**Point defects in crystals that contain phosphorus and their substitution energy and change in volume per atom**

This table lists substitution energy and change in volume per atom for 13 point defects in crystals that contain phosphorus, all calculated with SevenNet-0+D3(BJ) in SevenNet.

| crystal | crystal structure | defect | substitution energy (eV) | change in volume (%) |
|---|---|---|---|---|
| ZnSnP2 | I-42d | Cu-doped, cell of 32 atoms | 2.1 | -2.18 |
| Ga4As3P | R3m | Si-doped, −0.5% biaxial strain in the (0001) plane, cell of 32 atoms | 0.5 | -0.43 |
| AlIn2AsP2 | P3m1 | Si-doped, cell of 24 atoms | 1.1 | 0.02 |
| Y4ZnP4O | P-43m | F-doped, cell of 40 atoms | -0.1 | 0.06 |
| In3As2P | Pmm2 | S-doped, cell of 24 atoms | -0.6 | 0.40 |
| Al6Sb2As3P | Cm | Ge-doped, cell of 24 atoms | 1.1 | 0.46 |
| Al4GaP5 | R3m | Si-doped, cell of 30 atoms | 1.7 | 0.82 |
| YPO4 | I4_1/amd | F-doped, cell of 36 atoms | 1.5 | 0.97 |
| GaP | wurtzite | Hg-doped, cell of 36 atoms | 1.4 | 1.22 |
| Mg2Si2AsP3 | C2 | Te-doped, cell of 32 atoms | 0.2 | 2.11 |
| Ga2InP3 | P3m1 | Sn-doped, cell of 24 atoms | 0.6 | 2.12 |
| K2BaMgP2O8 | P-3m1 | Sn-doped, cell of 42 atoms | 6.7 | 4.67 |
| AlGa3P2N2 | P3m1 | Se-doped, cell of 32 atoms | -0.1 | 6.24 |

Of all the crystals listed, Sn-doped K2BaMgP2O8 comes out with the highest substitution energy, 6.7 eV, while S-doped In3As2P has the lowest, -0.6 eV. As far as this table goes, substitution energy and change in volume per atom look unrelated. The 3 crystals that contain oxygen have a mean substitution energy of 2.7 eV, the rest 0.8 eV.

All defects are taken as neutral. Their energies refer to exchanging atoms with the pure elements.